The table below lists the electron affinity and surface energy of 12 films with (010) faces. All values were calculated with PBEsol in VASP.

| crystal | crystal structure | film | electron affinity (eV) | surface energy (J/m²) |
|---|---|---|---|---|
| AlGaInN3(010) | Cm | 6.5 Å | 4.3 | 1.8 |
| Zn2CdO3(010) | Imm2 | 15.0 Å | 5.6 | 1.0 |
| AlB3P2N2(010) | Cm | 6.1 Å | 4.0 | 0.7 |
| ZrTiO4(010) | P2/c | 15.4 Å | 4.8 | 0.7 |
| AlIn2As3(010) | Imm2 | 6.3 Å | 4.6 | 0.6 |
| MnSbS2Br(010) | C2/m | 5.7 Å | 4.5 | 0.6 |
| Zn3SeS2(010) | Imm2 | 11.6 Å | 3.8 | 0.5 |
| Zn4SeS3(010) | Cm | 9.6 Å | 3.6 | 0.4 |
| Zn4CdTeSe4(010) | Imm2 | 4.1 Å | 3.5 | 0.3 |
| BaSrI2F2(010) | P2_1/m | 4.6 Å | 1.9 | 0.3 |
| MgCd2Te2Se(010) | Cm | 4.5 Å | 3.4 | 0.3 |
| Cs2RbKS6(010) | Cm | 7.6 Å | 2.7 | 0.2 |

When the crystals are compared in pairs, the one with the higher surface energy usually also has the larger electron affinity. The trend does not hold everywhere. Compared with ZrTiO4(010), AlGaInN3(010) has a higher surface energy (1.8 J/m² against 0.7 J/m²), but its electron affinity is smaller (4.3 eV against 4.8 eV).

A further exception is found for AlB3P2N2(010) and AlIn2As3(010). The higher surface energy is held by AlB3P2N2(010) (0.7 J/m² against 0.6 J/m²), yet its electron affinity is smaller: 4.0 eV compared with 4.6 eV for AlIn2As3(010). A mean surface energy of 1.0 J/m² is found for the 3 crystals that contain aluminium, and one of 0.5 J/m² for all the others. The lowest surface energy in this set, 0.2 J/m², belongs to Cs2RbKS6(010), and the highest surface energy, 1.8 J/m², belongs to AlGaInN3(010).